Computed ionisation energy, electron affinity and band gap across films that contain oxygen

The following values of ionisation energy, electron affinity and band gap were calculated for 12 films that contain oxygen with LAK, using VASP. The geometries used here had been relaxed with PBEsol.

| crystal | crystal structure | film | ionisation energy (eV) | electron affinity (eV) | band gap (eV) |
|---|---|---|---|---|---|
| SrLaGaO4(100) | I4mm | 7.7 Å | 4.8 | 1.5 | 3.4 |
| MgO(10-10) | wurtzite | 5.7 Å | 5.9 | 2.5 | 3.4 |
| AgO(001) | I4_1/a | 11.5 Å | 6.1 | 5.6 | 0.4 |
| ZrO2(100) | P4_2/nmc | 10.8 Å | 6.1 | 2.1 | 4.0 |
| HfO2(100) | P4_2/nmc | 3.6 Å | 6.4 | 2.0 | 4.5 |
| LiAlO2(001) | P4_12_12 | 9.4 Å | 6.7 | 2.2 | 4.4 |
| Al2O3(0001) | R-3c | 8.7 Å | 7.1 | 1.5 | 5.6 |
| CdSnO3(001) | C2/m | 21.1 Å | 7.3 | 5.8 | 1.4 |
| SnSiO4(010) | Cmmm | 9.7 Å | 7.3 | 5.3 | 2.0 |
| GeSnO4(010) | Cmmm | 9.8 Å | 7.5 | 6.0 | 1.5 |
| TiO2(10-11) | P6_222 | 7.8 Å | 8.3 | 4.3 | 4.0 |
| SiO2(0001) | P3_121 | 5.5 Å | 8.7 | 4.6 | 4.1 |

Crystals with a larger band gap tend to have a smaller electron affinity. The tendency does not hold for LiAlO2(001) and SrLaGaO4(100). Although LiAlO2(001) has the larger band gap, 4.4 eV compared with 3.4 eV, its electron affinity of 2.2 eV is larger than the 1.5 eV of SrLaGaO4(100).

The mean band gap is 1.6 eV among the 3 crystals that contain tin and 3.8 eV among the others. The band gap ranges from 0.4 eV for AgO(001) to 5.6 eV for Al2O3(0001).